Calculated band gap and electron affinity of films with (11-20) faces that contain phosphorus

We calculated the band gap and electron affinity of 9 films with (11-20) faces that contain phosphorus with PBEsol in CP2K. The results are collected in the table below. Before these calculations, the structures had been relaxed with r2SCAN, which is a different method.

| crystal | crystal structure | film | band gap (eV) | electron affinity (eV) |
|---|---|---|---|---|
| SrCaCu2P2(11-20) | P-3m1 | 4.0 Å | 0.869 | 2.67 |
| CaZn2P2(11-20) | P-3m1 | 8.0 Å | 1.284 | 2.97 |
| Al2GaAs2P(11-20) | P3m1 | 4.0 Å | 1.920 | 3.66 |
| Al2In3As3P2(11-20) | R3m | 4.1 Å | 1.825 | 3.79 |
| Ga2In3As3P2(11-20) | R3m | 8.3 Å | 1.144 | 3.85 |
| Al5As3P2(11-20) | R3m | 4.0 Å | 2.093 | 3.92 |
| Ga3In2As4P(11-20) | R3m | 8.2 Å | 1.031 | 3.95 |
| In3P2N(11-20) | P3m1 | 3.9 Å | 1.618 | 3.97 |
| AlGaIn3P5(11-20) | R3m | 8.1 Å | 1.357 | 4.05 |

The band gap is largest for Al5As3P2(11-20), at 2.093 eV, and smallest for SrCaCu2P2(11-20), at 0.869 eV. The band gap does not follow the electron affinity in any clear way for these crystals. For the 4 crystals that contain aluminium, the mean band gap is 1.799 eV, compared with 1.189 eV for the others.